Calculations with PBEsol in the unnamed code gave the density of states at the Fermi level and formation energy of 7 crystals of space group P-3m1, which are listed in the table. The mean atomic mass in the table was not a result of the calculations but followed from the formula.

```
crystal   DOS at the Fermi level (states/eV per atom)  mean atomic mass (u)  formation energy (eV/atom)
YAl2Si2                                          0.32                    40                       -0.41
Hf4In2BO                                         0.49                   121                       -0.87
Ti4In2NO                                         0.71                    56                       -1.32
YCd2Si2                                          0.35                    74                       -0.22
ZnNiPb2                                          0.39                   135                        0.06
ZnNiGe2                                          0.40                    67                       -0.16
Ti4In2BO                                         0.57                    56                       -0.93
```

In most pairs of crystals, the one with the higher formation energy had the lower density of states at the Fermi level. Not every pair followed it. ZnNiPb2 had a higher formation energy than YAl2Si2 (0.06 eV/atom against -0.41 eV/atom), but a density of states at the Fermi level of 0.39 states/eV per atom, which was higher than the 0.32 states/eV per atom of YAl2Si2. The formation energy ranged from -1.32 eV/atom for Ti4In2NO to 0.06 eV/atom for ZnNiPb2.